I have now computed density and volume per atom for 13 crystals of space group P4/mmm that contain chlorine with MACE-MPA-0, running MACE 0.3.16, and the results are collected in the following table. The column of mean atomic mass is derived from the formula of each crystal rather than calculated.

```
crystal     density (g/cm³)  volume per atom (Å³)  mean atomic mass (u)
Na2ClF                2.178                 19.14                  25.1
YBi2ClO4              7.250                 17.36                  75.8
CsPbBrCl2             4.091                 39.85                  98.2
K2PtCl4               3.176                 31.00                  59.3
CsBaI2Cl              3.268                 56.87                 111.9
RbKCl2                2.312                 35.10                  48.9
In2ICl                4.108                 39.62                  98.0
LaBi2ClO4             7.361                 18.51                  82.0
Sc2BiClO4             4.585                 18.03                  49.8
Ga3ClO4               5.255                 12.19                  38.6
MgZr2P3Cl             3.904                 20.36                  47.9
Cs2SnPbCl6            3.620                 36.90                  80.4
CsSrI2Cl              3.511                 48.22                 102.0
```

On the whole, a larger volume per atom is mostly found in the crystals whose mean atomic mass is higher. The trend fails for YBi2ClO4 and MgZr2P3Cl. YBi2ClO4 leads in mean atomic mass, 75.8 u to 47.9 u, and yet its volume per atom of 17.36 Å³ is smaller than the 20.36 Å³ of MgZr2P3Cl. I find the largest volume per atom for CsBaI2Cl, at 56.87 Å³, and the smallest volume per atom for Ga3ClO4, at 12.19 Å³.